Calculations with r2SCAN in VASP 6.6.1 gave the maximum atomic spin moment, maximum gap near the Fermi level and defect formation energy of 14 caesium vacancies. These values are collected in the table.

```
crystal     crystal structure                                       defect  max. spin moment of an atom (μB)  max. gap near the Fermi level (eV)  defect formation energy (eV)
CsCdCl3      cubic perovskite                 Cs vacancy, cell of 39 atoms                             0.034                                2.41                         6.113
Cs2SiF6                 Fm-3m                 Cs vacancy, cell of 35 atoms                             0.047                                8.24                         7.865
Cs2ZrI3Br3                R3m   Cs vacancy (site 2 of 2), cell of 35 atoms                             0.055                                2.33                         4.767
ThCs2Cl6                P-3m1                 Cs vacancy, cell of 26 atoms                             0.061                                5.17                         6.303
Cs2BrCl                P4/mmm                 Cs vacancy, cell of 31 atoms                             0.065                                5.51                         5.080
CsGaS2                   C2/c                 Cs vacancy, cell of 31 atoms                             0.066                                3.75                         4.352
CsKHCl                   P4mm                 Cs vacancy, cell of 31 atoms                             0.068                                3.43                         3.240
CsK3IBr3                Pm-3m                 Cs vacancy, cell of 31 atoms                             0.099                                4.75                         5.300
CsCl                rock salt                 Cs vacancy, cell of 31 atoms                             0.102                                5.52                         5.727
Cs3NbO8                 I-42m  Cs vacancy (12-fold site), cell of 47 atoms                             0.103                                3.18                         4.354
Cs2PtC2                 P-3m1                 Cs vacancy, cell of 29 atoms                             0.111                                1.41                         1.807
Cs2ScCoBr6              P-3m1                 Cs vacancy, cell of 29 atoms                             2.177                                1.30                         3.098
Cs2ReCl6                Fm-3m                 Cs vacancy, cell of 35 atoms                             2.282                                1.67                         5.034
CsVBr3               P6_3/mmc                 Cs vacancy, cell of 29 atoms                             2.534                                1.49                         3.025
```

Crystals with a higher defect formation energy mostly have a larger maximum gap near the Fermi level as well. The Cs vacancy in Cs2ReCl6 is an exception. Its defect formation energy is higher than that of the Cs vacancy in CsKHCl, 5.034 eV against 3.240 eV. Yet its maximum gap near the Fermi level is smaller, 1.67 eV against 3.43 eV. The Cs vacancy in Cs2BrCl and the Cs vacancy in Cs2ReCl6 have nearly the same defect formation energy, 5.080 eV and 5.034 eV. Their maximum gap near the Fermi level differs clearly, 5.51 eV against 1.67 eV.

The defects are neutral. Their energies are for atoms exchanged with the pure elements.